The table holds 13 point defects in crystals that contain bismuth. It lists their distance to the site's neighbours and change in volume per atom. Quantum ESPRESSO 7.5 was used to compute these with rev-vdW-DF2.

```
crystal,crystal structure,defect,mean distance to neighbours (Å),change in volume (%)
Ge2BiSbTe5,R3m,25% Cu,2.5373,-1.543
Bi2TeSe,P3m1,5.56% W,2.6724,-1.643
ScGe2BiTe5,R3m,12.5% Al,2.7361,-0.846
BiI,C2/m,"Se-doped, cell of 24 atoms",2.7631,-2.288
Bi2Sb2Te5Se,Cm,"S-doped, cell of 30 atoms",2.7769,-1.205
InGe2BiSe5,P3m1,25% Sb,2.8019,0.993
Bi3SbTe6,R3m,5.56% As,2.8612,-1.776
BiSe,P-3m1,"Sb-doped, cell of 36 atoms",2.9580,-0.329
Bi3TeSe2,P3m1,25% Cl,2.9670,1.443
GeBiSbSe4,R3m,"Pb-doped, cell of 28 atoms",3.0051,-0.736
GeBi4Te7,P-3m1,"Sb-doped, cell of 36 atoms",3.1841,-0.862
GaGe2BiTe5,P3m1,20% Br,3.2599,2.232
GeBi2Sb2Te7,P3m1,"I-doped, cell of 36 atoms",3.2950,1.100
```

Of all crystals here, I-doped GeBi2Sb2Te7 has the largest distance to the site's neighbours. Its value is 3.2950 Å. The smallest distance to the site's neighbours is that of Ge2BiSbTe5 with 25% Cu, at 2.5373 Å. The distance to the site's neighbours mostly grows with the change in volume per atom. A few crystals may break this pattern. Compare ScGe2BiTe5 with 12.5% Al with Bi3SbTe6 with 5.56% As. The change in volume per atom is larger for ScGe2BiTe5 with 12.5% Al, at -0.846 % against -1.776 %. The distance to the site's neighbours of ScGe2BiTe5 with 12.5% Al, 2.7361 Å, is nevertheless smaller than that of Bi3SbTe6 with 5.56% As, 2.8612 Å.